# Table of maximum atomic spin moment, density of states near the Fermi level, mean nearest-neighbour distance and energy above the bulk for sheets that contain iron

We look at 13 sheets that contain iron. The table gives their maximum atomic spin moment, density of states near the Fermi level, mean nearest-neighbour distance and energy above the bulk. The values were calculated in VASP 6.6.1 with rev-vdW-DF2.

| crystal | form | max. spin moment of an atom (μB) | DOS within 0.2 eV of the Fermi level (states/eV per atom) | mean nearest-neighbour distance (Å) | energy above the bulk (J/m²) |
|---|---|---|---|---|---|
| VFeBr6 | 2 layers | 3.6 | 1.47 | 2.5122 | 0.25 |
| FeI2 | 3 layers | 3.4 | 1.10 | 2.8032 | 0.25 |
| FeBr2 | 5 layers | 3.5 | 0.94 | 2.6023 | 0.25 |
| MnFeSe2 | 2 layers | 1.5 | 0.88 | 2.3557 | 0.42 |
| FeCl2 | 2 layers | 3.5 | 0.80 | 2.4494 | 0.24 |
| Fe2PBr | 3 layers | 2.3 | 0.70 | 2.3460 | 0.53 |
| FeTe | 4 layers | 2.0 | 0.69 | 2.5611 | 0.44 |
| Fe2PCl | 4 layers | 2.2 | 0.67 | 2.3165 | 0.44 |
| VFe2Se4 | single layer | 2.3 | 0.65 | 2.4567 | 0.41 |
| FeCuCl4 | 2 layers | 3.7 | 0.61 | 2.3932 | 0.23 |
| Ga2FeS4 | 2 layers | 3.2 | 0.61 | 2.2876 | 0.27 |
| MnFeTe2 | 2 layers | 2.2 | 0.55 | 2.5721 | 0.48 |
| Fe2AsCl | 2 layers | 2.3 | 0.51 | 2.4255 | 0.37 |

- The energy above the bulk ranges from 0.23 J/m² for FeCuCl4 to 0.53 J/m² for Fe2PBr.
- Crystals with a higher energy above the bulk mostly have a smaller maximum atomic spin moment.
- The trend fails for Fe2PBr and MnFeSe2. Their energy above the bulk values are 0.53 J/m² and 0.42 J/m². Their maximum atomic spin moment values are 2.3 μB and 1.5 μB. The maximum atomic spin moment of Fe2PBr is larger, although its energy above the bulk is higher.